VASP 6.6.1 calculations at the r2SCAN level provide the change in volume per atom and distance to the site's neighbours listed here for 15 point defects in crystals that contain gallium.

| crystal | crystal structure | defect | change in volume (%) | mean distance to neighbours (Å) |
|---|---|---|---|---|
| Li2GaAu | F-43m | Cd-doped, cell of 32 atoms | 1.80 | 2.7855 |
| Ga2In3P5 | I-4m2 | 10% Te | 4.54 | 2.7775 |
| GaIn2Sb3 | Imm2 | Ge-doped, cell of 30 atoms | 1.19 | 2.7190 |
| ZrGaCo2 | Heusler | Pb-doped, cell of 32 atoms | 2.24 | 2.7013 |
| AlGaInSb3 | Cm | Si-doped, cell of 24 atoms | -1.23 | 2.6770 |
| LiGa2CuSe4 | I-4 | Ge-doped, cell of 32 atoms | 1.24 | 2.5459 |
| Ga2In2As3P | R3m | 8.33% Ge | -0.05 | 2.5361 |
| Ga2InAs2P | Imm2 | 10% S | 0.79 | 2.5306 |
| GaIn3As4 | R3m | 8.33% Zn | -1.76 | 2.4704 |
| GaSb | zinc blende | Ge-doped, cell of 32 atoms | -1.61 | 2.4541 |
| AlGa2SbAs2 | Cm | 12.5% Ge | 0.07 | 2.4386 |
| GaAlP2 | R3m | As-doped, cell of 28 atoms | 0.86 | 2.4171 |
| Al2Ga3InP6 | P3m1 | 16.7% Si | -0.56 | 2.3117 |
| AlGa4As5 | I-4 | Be-doped, cell of 40 atoms | -1.44 | 2.2855 |
| InGaZnO4 | R3m | Sc-doped, cell of 28 atoms | -0.69 | 2.1500 |

- Where the distance to the site's neighbours is larger, the change in volume per atom tends to be larger too.
- Si-doped AlGaInSb3 and As-doped GaAlP2 go against this tendency. The distance to the site's neighbours of Si-doped AlGaInSb3 is larger (2.6770 Å against 2.4171 Å), but its change in volume per atom is smaller (-1.23 % against 0.86 %).
- GaIn3As4 with 8.33% Zn and Al2Ga3InP6 with 16.7% Si also run against the trend. With 2.4704 Å against 2.3117 Å, GaIn3As4 with 8.33% Zn has the larger distance to the site's neighbours, but its change in volume per atom of -1.76 % is smaller than the -0.56 % found for Al2Ga3InP6 with 16.7% Si.
- The distance to the site's neighbours of Pb-doped ZrGaCo2 is 2.7013 Å, close to the 2.6770 Å of Si-doped AlGaInSb3, yet the change in volume per atom is 2.24 % against -1.23 %.
- Of all entries, Ga2In3P5 with 10% Te has the largest change in volume per atom, at 4.54 %, and GaIn3As4 with 8.33% Zn the smallest, at -1.76 %.